**Calculated elastic constant C11, elastic constant C13, elastic constant C44 and Poisson's ratio of crystals of space group I4/m**

This table gathers elastic constant C11, elastic constant C13, elastic constant C44 and Poisson's ratio for 10 crystals of space group I4/m. All of them came from PET-OMat-S calculations run in UPET.

```
crystal	C11 (GPa)	C13 (GPa)	C44 (GPa)	Poisson's ratio
Sc4AlN5	382.87	112.5	165	0.2062
Sc4InN5	341.27	109.1	144	0.2148
Sc4GaN5	342.28	112.5	148	0.2290
Y4ScAs5	159.25	24.4	35	0.2343
Nb4C5	443.42	120.4	122	0.2402
Co4Rh	233.49	113.9	126	0.2573
HfV4N5	457.60	117.9	108	0.2601
Nb4CN4	317.89	182.1	106	0.2883
Ba2LaVO6	180.03	81.6	17	0.3646
Ag4TeS5	67.88	51.6	18	0.3666
```

The Poisson's ratio and the elastic constant C44 tended to move in opposite directions in this table. One exception was Co4Rh compared with Y4ScAs5. Its Poisson's ratio was higher, at 0.2573 versus 0.2343, but its elastic constant C44, at 126 GPa, was higher than the 35 GPa of Y4ScAs5. Down the group, the Poisson's ratio followed no single direction, as the series Sc4AlN5 0.2062, Sc4GaN5 0.2290, Sc4InN5 0.2148 shows.